## Results for crystals of two elements: elastic constant C11, volume per atom and Young's modulus

The table lists the elastic constant C11, volume per atom and Young's modulus of 11 crystals of two elements. All values were calculated with MEAM in LAMMPS.

| crystal | structure | C11 (GPa) | volume per atom (Å³) | Young's modulus (GPa) |
|---|---|---|---|---|
| AlN | rock salt | 479.0 | 8.560 | 512 |
| TiN | rock salt | 616.4 | 9.521 | 475 |
| CoNi3 | I4/mmm | 272.4 | 10.991 | 241 |
| Co3Pd | P-3m1 | 333.8 | 12.157 | 227 |
| FeCo9 | P-6m2 | 315.3 | 11.123 | 217 |
| Co5Cu | P-3m1 | 316.4 | 11.227 | 208 |
| AlN | zinc blende | 288.9 | 10.397 | 184 |
| NiPd | WC type | 294.2 | 13.212 | 178 |
| Ni2Pd | P6_3/mmc | 279.8 | 12.776 | 147 |
| FePd | WC type | 280.8 | 13.653 | 123 |
| Mn3Co5 | Im-3m | 184.3 | 11.282 | 93 |

In most cases, a higher elastic constant C11 goes with a higher Young's modulus. Compare NiPd with CoNi3. The elastic constant C11 is higher for NiPd (294.2 GPa) than for CoNi3 (272.4 GPa). Still, the Young's modulus of NiPd is lower, at 178 GPa against 241 GPa. The elastic constant C11 of TiN is 616.4 GPa, the highest in the table. The elastic constant C11 of Mn3Co5 is 184.3 GPa, the lowest. Among the crystals, 3 contain nitrogen. Their mean elastic constant C11 is 461.4 GPa, against 284.6 GPa for the rest.